### Minimum direct gap, lattice parameter a and effective electron mass of crystals with the cubic perovskite structure that contain oxygen from calculation

For 7 crystals with the cubic perovskite structure that contain oxygen, the minimum direct gap, lattice parameter a and effective electron mass were calculated with AM05 using VASP and are given below.

| crystal | minimum direct gap (eV) | a (Å) | electron mass (mₑ) |
|---|---|---|---|
| AlBiO3 | 1.9 | 3.750 | 0.2 |
| SrSnO3 | 2.1 | 4.072 | 0.2 |
| PbZrO3 | 2.4 | 4.140 | 0.3 |
| HfPbO3 | 2.4 | 4.103 | 0.3 |
| SnPbO3 | 2.6 | 4.072 | 0.2 |
| SrZrO3 | 3.6 | 4.139 | 0.5 |
| SrHfO3 | 4.0 | 4.099 | 0.5 |

As a tendency, the lattice parameter a is larger for the crystals with a larger effective electron mass. SrHfO3 does not follow this tendency: its effective electron mass is larger than that of PbZrO3 (0.5 mₑ compared with 0.3 mₑ), yet its lattice parameter a is smaller (4.099 Å compared with 4.140 Å).